Each of the 13 crystals that contain indium in the table was calculated with SevenNet-0 in SevenNet, and the columns give the elastic constant C12 and maximum zone-centre phonon frequency without LO shift that came out.

\begin{tabular}{lrr}
\hline
crystal & C12 (GPa) & max. phonon at Γ, no LO shift (cm⁻¹) \\
\hline
ScZnInO4 (R3m) & 148.20 & 584.6 \\
AlInO3 (cubic perovskite) & 148.14 & 731.7 \\
Lu2GaInO6 (P-6m2) & 128.86 & 659.8 \\
InN (zinc blende) & 96.16 & 405.9 \\
Zr3AlIn2 (P4/mmm) & 85.80 & 275.9 \\
ScInCu2O4 (P-3m1) & 79.03 & 701.4 \\
ZnInNiSb (P3m1) & 59.34 & 243.2 \\
In6Pt (P4/mmm) & 45.29 & 125.6 \\
LaNbInC (P6\_3mc) & 43.96 & 474.0 \\
La3ScIn4 (I4mm) & 37.91 & 111.1 \\
CaInAsO (P6\_3mc) & 32.83 & 413.9 \\
In3TlSb4 (P3m1) & 30.18 & 159.8 \\
BaInF3 (cubic perovskite) & 25.00 & 111.3 \\
\hline
\end{tabular}

ScZnInO4 has the highest elastic constant C12 in the table, at 148.20 GPa, and BaInF3 has the lowest elastic constant C12, at 25.00 GPa. Crystals with a higher maximum zone-centre phonon frequency without LO shift tend to have a higher elastic constant C12 as well, though this is not a strict rule. Compare LaNbInC with Zr3AlIn2. Although LaNbInC has a higher maximum zone-centre phonon frequency without LO shift (474.0 cm⁻¹ versus 275.9 cm⁻¹), its elastic constant C12 is lower (43.96 GPa versus 85.80 GPa). The maximum zone-centre phonon frequency without LO shift of InN (405.9 cm⁻¹) is very close to that of CaInAsO (413.9 cm⁻¹), while the elastic constant C12 is clearly different: 96.16 GPa for InN and 32.83 GPa for CaInAsO. Averaged over the 5 crystals that contain oxygen, the elastic constant C12 is 107.41 GPa. For the remaining crystals the average is 52.95 GPa.